### Table of maximum shift of a host atom, defect formation energy and outward shift of the neighbours for point defects in crystals that contain silicon

This table gives 11 point defects in crystals that contain silicon with their maximum shift of a host atom, defect formation energy and outward shift of the neighbours, calculated in SevenNet 0.13.0 with SevenNet-0.

| crystal | crystal structure | defect | max. shift of a host atom (Å) | defect formation energy (eV) | mean outward shift of neighbours (Å) |
|---|---|---|---|---|---|
| NiSi | P2_13 | Si vacancy, cell of 31 atoms | 0.20 | -1.3 | 0.098 |
| SiGe | Pmma | Si-on-Ge antisite, −1.2% biaxial strain in the (100) plane, cell of 32 atoms | 0.04 | 0.0 | -0.039 |
| Si9Ge | R3m | Si-on-Ge antisite, cell of 40 atoms | 0.05 | 0.0 | -0.048 |
| HfTaSi | Pnma | Ta-on-Hf antisite, cell of 24 atoms | 0.05 | 0.5 | -0.023 |
| YbSi | Cmcm | Yb vacancy, cell of 31 atoms | 0.12 | 1.0 | -0.013 |
| CeCu2Si2 | I4/mmm | Cu vacancy, cell of 24 atoms | 0.04 | 1.0 | -0.027 |
| Si7Sn | P3m1 | Si vacancy (site 3 of 7), cell of 31 atoms | 0.22 | 2.4 | -0.172 |
| SiC | Imm2 | C vacancy, −3% biaxial strain in the (110) plane, cell of 31 atoms | 0.08 | 2.8 | -0.019 |
| ZrTiSi4 | Amm2 | Zr vacancy, cell of 29 atoms | 0.27 | 3.3 | -0.104 |
| Si2GeSnO8 | Cmm2 | Sn-on-Si antisite (site 2 of 2), cell of 24 atoms | 0.22 | 3.8 | 0.172 |
| Si2GeN4 | Pm | N vacancy (site 1 of 8), cell of 27 atoms | 0.41 | 3.9 | -0.095 |

A larger maximum shift of a host atom generally goes with a higher defect formation energy here, though not in every case. The Si vacancy in NiSi and the Cu vacancy in CeCu2Si2 go against this: the Si vacancy in NiSi has the larger maximum shift of a host atom (0.20 Å against 0.04 Å) but the lower defect formation energy (-1.3 eV against 1.0 eV). The highest defect formation energy belongs to the N vacancy in Si2GeN4 (3.9 eV), the lowest defect formation energy to the Si vacancy in NiSi (-1.3 eV).

Each defect is neutral, and its energy is for atoms exchanged with the pure elements.